# Table of mean nearest-neighbour distance and formation energy for crystals that contain lithium

For 12 crystals that contain lithium, the mean nearest-neighbour distance and formation energy were computed with PET-OMat-S using UPET 0.3.1, and the results are given in the table.

| crystal | mean nearest-neighbour distance (Å) | formation energy (eV/atom) |
|---|---|---|
| Li2S (P6_3/mmc) | 2.30 | −1.187 |
| KLiHfN2 (P-4m2) | 2.25 | −0.960 |
| LiLaBi2 (P4/nmm) | 3.11 | −0.736 |
| LiIn2AgSe4 (I-4) | 2.61 | −0.657 |
| Li2AlInI6 (Fm-3m) | 3.11 | −0.651 |
| LiNiP (P4/nmm) | 2.35 | −0.626 |
| NaLi2Bi (Heusler) | 3.04 | −0.484 |
| K2LiP (Cmcm) | 2.89 | −0.395 |
| Sr3Li4PbN4 (I-42m) | 2.18 | −0.390 |
| LiMnAs (P4/nmm) | 2.51 | −0.344 |
| LiPb (CsCl type) | 3.09 | −0.288 |
| Na4Li2ZnGa2 (Cm) | 2.80 | −0.029 |

Of the crystals listed, Na4Li2ZnGa2 has the highest formation energy, at −0.029 eV/atom, and Li2S has the lowest, at −1.187 eV/atom. Within this set, the mean nearest-neighbour distance does not follow the formation energy in any recognizable way. With almost equal formation energy values of −0.395 eV/atom and −0.390 eV/atom, K2LiP and Sr3Li4PbN4 nevertheless show distinctly different mean nearest-neighbour distance values, 2.89 Å and 2.18 Å.